### Table of volume per atom and Young's modulus: crystals of three elements

This table collects 6 crystals of three elements. Their volume per atom and Young's modulus were calculated with VASP at the PBE+D3(BJ) level. No calculation was needed for the mean atomic mass, because it is set by the formula of each crystal.

```
crystal,volume per atom (Å³),mean atomic mass (u),Young's modulus (GPa)
WTeS (P6_3mc),20.41,114.50,116.0
LiHO (R3m),7.43,7.98,70.3
ZrHfS4 (P-3m1),21.64,66.33,69.3
ZrHfSe4 (P2/m),24.30,97.60,65.2
HgPBr (Cm),28.54,103.82,18.2
BeBrCl (Pccm),24.28,41.46,17.1
```

Of all entries, BeBrCl has the lowest Young's modulus and WTeS the highest, at 17.1 GPa and 116.0 GPa respectively. Crystals with a higher Young's modulus tend to have a smaller volume per atom, though not in every case.

An example that goes the other way: the Young's modulus of WTeS (116.0 GPa) is higher than that of LiHO (70.3 GPa), and still WTeS has a larger volume per atom, 20.41 Å³ compared with 7.43 Å³. LiHO and ZrHfS4 have nearly the same Young's modulus (70.3 GPa and 69.3 GPa), but their volumes per atom clearly differ: 7.43 Å³ against 21.64 Å³.